Crystals of space group I4/mmm: mean nearest-neighbour distance, shear modulus, density and minimum optical phonon frequency

This table lists the mean nearest-neighbour distance, shear modulus, density and minimum optical phonon frequency of 7 crystals of space group I4/mmm. We calculate all values with PBEsol in VASP 6.6.1.

| crystal | mean nearest-neighbour distance (Å) | shear modulus (GPa) | density (g/cm³) | min. optical phonon at Γ (cm⁻¹) |
|---|---|---|---|---|
| Cs3Rb2I3Br2 | 3.5908 | 5.15 | 3.72 | 12.0 |
| K2MgH2F2 | 2.2161 | 21.68 | 2.20 | 108.5 |
| SrCu2Se2 | 2.6297 | 23.62 | 6.36 | 81.0 |
| ZrAu2 | 2.8831 | 36.42 | 14.72 | 106.2 |
| SrAg2Ge2 | 2.7112 | 36.69 | 7.15 | 60.2 |
| Al2InN3 | 2.0207 | 147.11 | 5.86 | 162.1 |
| ZrTi2CN2 | 2.1046 | 187.01 | 5.96 | 215.7 |

The table's highest minimum optical phonon frequency belongs to ZrTi2CN2 (215.7 cm⁻¹), its lowest to Cs3Rb2I3Br2 (12.0 cm⁻¹). A larger mean nearest-neighbour distance generally goes with a lower minimum optical phonon frequency in this table. The tendency does not hold for ZrAu2 and SrCu2Se2. Although ZrAu2 has a larger mean nearest-neighbour distance (2.8831 Å, against 2.6297 Å for SrCu2Se2), its minimum optical phonon frequency of 106.2 cm⁻¹ is higher than the 81.0 cm⁻¹ of SrCu2Se2. Calculations of this kind cannot tell whether every crystal here can be made. Some of them exist only on paper.